Here are the effective electron mass, maximum zone-centre phonon frequency without LO shift, minimum optical phonon frequency and mean nearest-neighbour distance for 6 crystals of space group P2/m. All values were calculated with PBEsol, using VASP.

```json
[
  {"crystal": "BaSrSb4O12", "electron mass (mₑ)": 0.41, "max. phonon at Γ, no LO shift (cm⁻¹)": 665.1, "min. optical phonon at Γ (cm⁻¹)": 61, "mean nearest-neighbour distance (Å)": 2.0744},
  {"crystal": "LaScO3", "electron mass (mₑ)": 1.31, "max. phonon at Γ, no LO shift (cm⁻¹)": 596.4, "min. optical phonon at Γ (cm⁻¹)": -148, "mean nearest-neighbour distance (Å)": 2.1802},
  {"crystal": "Y2ScInN4", "electron mass (mₑ)": 0.26, "max. phonon at Γ, no LO shift (cm⁻¹)": 572.6, "min. optical phonon at Γ (cm⁻¹)": 103, "mean nearest-neighbour distance (Å)": 2.3289},
  {"crystal": "NaLi2F3", "electron mass (mₑ)": 0.72, "max. phonon at Γ, no LO shift (cm⁻¹)": 544.0, "min. optical phonon at Γ (cm⁻¹)": -55, "mean nearest-neighbour distance (Å)": 2.0879},
  {"crystal": "MgGaSe2I", "electron mass (mₑ)": 0.14, "max. phonon at Γ, no LO shift (cm⁻¹)": 291.8, "min. optical phonon at Γ (cm⁻¹)": 34, "mean nearest-neighbour distance (Å)": 2.6152},
  {"crystal": "MgScSe2I", "electron mass (mₑ)": 0.74, "max. phonon at Γ, no LO shift (cm⁻¹)": 288.4, "min. optical phonon at Γ (cm⁻¹)": -103, "mean nearest-neighbour distance (Å)": 2.6593}
]
```

MgScSe2I has the largest mean nearest-neighbour distance in the table, 2.6593 Å, and BaSrSb4O12 the smallest, 2.0744 Å. As a rule, a higher maximum zone-centre phonon frequency without LO shift goes with a smaller mean nearest-neighbour distance in this table, with some exceptions. Compare LaScO3 and NaLi2F3: the maximum zone-centre phonon frequency without LO shift is higher for LaScO3 (596.4 cm⁻¹, against 544.0 cm⁻¹), but the mean nearest-neighbour distance is larger (2.1802 Å, against 2.0879 Å). To read the phonon table: negative frequencies are imaginary frequencies. When one appears, the structure cannot be stable in this form.